## Density, elastic constant C12, minimum optical phonon frequency and elastic constant C11 computed for crystals that contain cobalt

UPET was used to calculate the density, elastic constant C12, minimum optical phonon frequency and elastic constant C11 of 11 crystals that contain cobalt with PET-OMat-S, and the results were entered in the table.

| crystal | density (g/cm³) | C12 (GPa) | min. optical phonon at Γ (cm⁻¹) | C11 (GPa) |
|---|---|---|---|---|
| CoRuMo4 (R-3m) | 9.2 | 198 | 71.97 | 209 |
| K3Co2Cl7 (I4/mmm) | 2.6 | 16 | 41.13 | 43 |
| Al3CoRh4 (P3m1) | 8.3 | 100 | 54.21 | 288 |
| Al3CoCu2 (P4/mmm) | 5.8 | 130 | 118.19 | 157 |
| HfCoNiSi2 (P4/nmm) | 8.7 | 127 | 87.38 | 263 |
| Fe3Co3Pd (R3) | 8.9 | 119 | 122.81 | 248 |
| Al7Co2Cu3Ru2 (P4mm) | 6.4 | 115 | 60.42 | 208 |
| HfCoF6 (Fm-3m) | 4.4 | 31 | 12.97 | 181 |
| TaCo3 (Cu3Au type) | 12.4 | 176 | 164.27 | 324 |
| Mn4Al5Co (P4/mmm) | 5.3 | 63 | 88.91 | 305 |
| Fe4CoPd5 (P4/mmm) | 9.9 | 35 | 52.34 | 273 |

The crystals with the higher minimum optical phonon frequency generally also had the higher elastic constant C12. Compared with CoRuMo4, Fe3Co3Pd had a higher minimum optical phonon frequency, 122.81 cm⁻¹ against 71.97 cm⁻¹, but a lower elastic constant C12, 119 GPa against 198 GPa, contrary to the tendency. No crystal in the table exceeded CoRuMo4 in elastic constant C12, which came to 198 GPa, and none fell below K3Co2Cl7, at 16 GPa.